The work function and maximum atomic spin moment of 6 films with (100) faces were computed in VASP 6.6.1 at the LDA level and are listed here. The geometries used here were relaxed with PBE in an earlier step.

| crystal | crystal structure | film | work function (eV) | max. spin moment of an atom (μB) |
|---|---|---|---|---|
| Co2Rh3Ir(100) | – | 13 Å, Co at the surface | 5.092 | 1.81 |
| Al2Co3Si(100) | – | 8 Å, Si at the surface | 4.784 | 0.93 |
| Al2GaCo3(100) | – | 8 Å, Ga at the surface | 4.755 | 1.08 |
| Mn2SiGe(100) | P2_1 | 9.2 Å | 4.565 | 2.68 |
| MnCuSb(100) | – | 8 Å, Mn at the surface | 4.550 | 3.54 |
| CaMnSi(100) | P4/nmm | 9.8 Å | 3.615 | 2.24 |

Of all entries, Co2Rh3Ir(100) reaches the largest work function (5.092 eV) and CaMnSi(100) the smallest (3.615 eV). Crystals with a larger work function mostly have a smaller maximum atomic spin moment. Compare Co2Rh3Ir(100) with Al2Co3Si(100): the work function is 5.092 eV against 4.784 eV, while the maximum atomic spin moment is 1.81 μB against 0.93 μB, so Co2Rh3Ir(100) has the larger maximum atomic spin moment despite the larger work function. A mean work function of 4.243 eV holds for the 3 crystals that contain manganese. The remaining ones average 4.877 eV.